For 15 point defects in crystals that contain nickel, the distance to the site's neighbours, density of states near the Fermi level and change in volume per atom were calculated with PBEsol using Quantum ESPRESSO. The results are collected in the following table.

| crystal | crystal structure | defect | mean distance to neighbours (Å) | DOS within 0.4 eV of the Fermi level (states/eV per atom) | change in volume (%) |
|---|---|---|---|---|---|
| CoNi3Si4 | Pmn2_1 | 16.7% Ag | 2.61 | 0.3 | 4.6 |
| MnNiSb | half-Heusler | 12.5% Cu | 2.57 | 0.3 | 1.2 |
| CoNi2PtSi4 | P2_1/m | 12.5% Zn | 2.53 | 0.3 | 0.5 |
| NiPd2PtSi4 | P4mm | 25% Sb, −2.4% biaxial strain in the (001) plane | 2.81 | 0.4 | 8.3 |
| Al2CoNi4Si3 | Amm2 | 25% Ag | 3.04 | 0.5 | 13.3 |
| ScNi | P4/mmm | 12.5% Pt, +3% biaxial strain in the (001) plane | 2.94 | 0.7 | 0.9 |
| MnAlNi2 | Heusler | 12.5% Cr | 2.48 | 0.7 | 0.1 |
| FeNi3 | Cu3Au type | 25% Zn | 2.49 | 0.8 | 0.4 |
| VNi2 | Immm | 20% Nb, −0.5% biaxial strain in the (100) plane | 2.55 | 0.8 | 2.3 |
| ScNi2 | cubic Laves | Co-doped, cell of 24 atoms | 2.40 | 0.9 | 0.0 |
| Fe3CoNiPt | P4mm | 16.7% Al | 2.59 | 0.9 | 1.0 |
| FeCo2Ni | P4/mmm | 25% Au | 2.56 | 0.9 | 4.1 |
| ZrNi2 | cubic Laves | 25% Fe | 2.43 | 1.1 | -0.2 |
| FeNi5Pt2 | P4/mmm | 20% Pd | 2.63 | 1.2 | 4.6 |
| Ni7Ag | Fm-3m | 14.3% Co | 2.51 | 1.4 | 0.1 |

In most cases, a crystal with a larger distance to the site's neighbours also has a larger change in volume per atom. The tendency does not hold for ScNi with 12.5% Pt and FeCo2Ni with 25% Au. Although the distance to the site's neighbours of ScNi with 12.5% Pt is larger (2.94 Å, compared with 2.56 Å), its change in volume per atom of 0.9 % is smaller than the 4.1 % of FeCo2Ni with 25% Au. The largest change in volume per atom in the table belongs to Al2CoNi4Si3 with 25% Ag, at 13.3 %. The smallest belongs to ZrNi2 with 25% Fe, at -0.2 %. The 4 crystals that contain silicon have a mean change in volume per atom of 6.7 %, the remaining ones a mean of 1.3 %.